The table lists the density, maximum atomic spin moment and volume per atom of 10 crystals of space group P4mm, calculated with PBEsol in GPAW 26.7.0.

```
crystal	density (g/cm³)	max. spin moment of an atom (μB)	volume per atom (Å³)
Ce2AsICl2	6.2	0.91	24.83
CeYCu4Si2Ge2	7.0	0.33	16.15
Ti2Nb2Cu5Ag	8.2	0.19	14.32
CoPdSiGe	8.3	0.12	13.24
Mn3ZnAl5Cu3	6.0	2.23	12.77
MnFeCoPt	11.9	3.29	12.68
CoNiPtRu3	13.5	0.92	12.66
Mn3GaCo3Sn	8.9	2.52	12.39
Mn3GaCo3Ge	8.7	2.15	11.52
AlFeCoNi	7.3	2.74	11.43
```

Where the maximum atomic spin moment is larger, the volume per atom is mostly smaller. Ce2AsICl2 and CoPdSiGe depart from this. Ce2AsICl2 has the larger maximum atomic spin moment (0.91 μB against 0.12 μB), yet its volume per atom is larger (24.83 Å³ against 13.24 Å³). No crystal in the table exceeds the maximum atomic spin moment of MnFeCoPt, which is 3.29 μB. None falls below that of CoPdSiGe, which is 0.12 μB.

Calculations of this kind do not show whether all of these crystals can be made. Some exist only on paper.